For 8 crystals that contain silver, the density and volume per atom were calculated with PET-OMat-S using UPET. The results are collected in the following table.

```
crystal,density (g/cm³),volume per atom (Å³)
ZnAg6Si (Pmm2),8.99,17.11
AgTe3 (Im-3m),7.07,28.81
AgRu (Cmmm),10.93,15.86
Ag5PdSn2 (Pmm2),9.73,18.85
CdAg (P4/mmm),9.40,19.46
Rb2ScAgBr6 (Fm-3m),3.95,33.76
Ta2AlCo4Ag (Cmmm),11.30,13.45
AlAg (R-3m),6.63,16.88
```

The volume per atom ranges from 13.45 Å³ for Ta2AlCo4Ag to 33.76 Å³ for Rb2ScAgBr6. A larger volume per atom generally goes together with a lower density in this table.

Comparing CdAg with AlAg gives a counterexample. The volume per atom is larger for CdAg (19.46 Å³ against 16.88 Å³), while the density is higher (9.40 g/cm³ against 6.63 g/cm³). Density follows from the mean atomic mass and the volume per atom. For CdAg the heavier atoms, at 110 u on average against 67 u for AlAg, more than compensate for its larger volume per atom, so CdAg is the denser.